## Electron affinity and band gap of films that contain cadmium

Listed here are 11 films that contain cadmium together with their electron affinity and band gap, which were obtained from PBEsol calculations in VASP. All crystal structures were relaxed beforehand with PBE.

```
crystal,crystal structure,film,electron affinity (eV),band gap (eV)
CdF2(110),fluorite,9.7 Å,4.77,2.6
ZnCd2S3(11-20),P3m1,6.1 Å,4.10,1.9
Cd2TeSe(11-20),P3m1,6.8 Å,4.02,1.6
Cd2As2O7(110),C2/m,16.7 Å,5.67,1.6
Cd3TeSeS(100),Imm2,4.4 Å,3.85,1.6
Cd3Te2S(100),I-4m2,4.5 Å,3.81,1.6
CdS(10-10),P6_3mc,10.9 Å,4.68,1.1
AlInCdO4(11-20),R3m,8.4 Å,4.80,1.1
HgCdSe2(11-20),–,"9 Å, Se at the surface",4.67,1.0
CdSb(010),Pbca,8.4 Å,3.95,0.6
Zn3CdO4(10-10),–,"11 Å, Cd at the surface",4.74,0.4
```

The smallest band gap is found for Zn3CdO4(10-10) (0.4 eV), the largest band gap for CdF2(110) (2.6 eV). Within this set, the electron affinity does not follow the band gap in any obvious way.